**Distance to the site's neighbours and change in volume per atom of point defects in crystals that contain palladium**

This table gives 10 point defects in crystals that contain palladium with their distance to the site's neighbours and change in volume per atom, calculated in VASP with PBEsol.

```
crystal      crystal structure                      defect  mean distance to neighbours (Å)  change in volume (%)
ZrTiPd2Sn2               P-4m2                    12.5% Cu                             2.66                  −0.8
PdSe2                     Pa-3  Au-doped, cell of 24 atoms                             2.68                   1.7
PdSeS                   P2_1/c  Br-doped, cell of 24 atoms                             2.61                  −1.3
Pd2SiGe                 P2_1/m                      25% Zn                             2.64                   0.0
GaCdPd10As2               Pmmm                       5% Ag                             2.61                   0.6
LiAl2Pd                Heusler                    12.5% Ni                             2.54                  −1.2
Pd6SiGe2                   P-6                      25% Ga                             2.44                   0.1
LiGaPdCl6                P-31c  Ge-doped, cell of 36 atoms                             2.39                   0.7
BaPd2AsP                P4/mmm                     12.5% S                             2.55                  −0.6
PdPtSi                   I-4m2  Al-doped, cell of 24 atoms                             2.50                   0.4
```

Of all entries, Au-doped PdSe2 has the largest change in volume per atom, 1.7 %, and Br-doped PdSeS the smallest change in volume per atom, −1.3 %. Distance to the site's neighbours and change in volume per atom are not clearly related here.